## Net spin moments per atom across crystals that contain vanadium

This table holds calculated values of the net spin moments per atom for 18 crystals that contain vanadium. The calculations were done in VASP at the LDA level. We take the crystal structures as relaxed earlier with PBE+D3(BJ). The mean atomic mass is not a calculated result. It follows directly from the chemical formula.

| crystal | net moment per atom (μB) | mean atomic mass (u) |
|---|---|---|
| VW2MoS8 (P3m1) | 0.004 | 64.3 |
| VS2 (Pa-3) | 0.961 | 38.4 |
| Ti3VS8 (P2/m) | 0.014 | 37.6 |
| Nb3VSe4S4 (P-3m1) | 0.027 | 64.5 |
| ZrVS4 (P-3m1) | 0.166 | 45.1 |
| VSeS (P6_3mc) | 0.189 | 54.0 |
| VSnSe4 (P-3m1) | 0.180 | 80.9 |
| VSnS4 (P2/m) | 0.089 | 49.6 |
| VBiS4 (P2/m) | 0.000 | 64.7 |
| VPtSe2S2 (P2/m) | 0.192 | 78.0 |
| VMoTeS3 (P3m1) | 0.000 | 61.8 |
| VWTe2S2 (P-6m2) | 0.152 | 92.4 |
| VPt3Se8 (P2/m) | 0.120 | 105.7 |
| VSnS4 (P3m1) | 0.168 | 49.6 |
| V2Re2TeS7 (P3m1) | 0.002 | 68.9 |
| VTeSe (P-3m1) | 0.270 | 85.8 |
| NbVSe4 (P-6m2) | 0.132 | 76.6 |
| VBiTe4 (P2/m) | 0.116 | 128.4 |

For this set of crystals, the net spin moment per atom and the mean atomic mass vary without any clear link between them.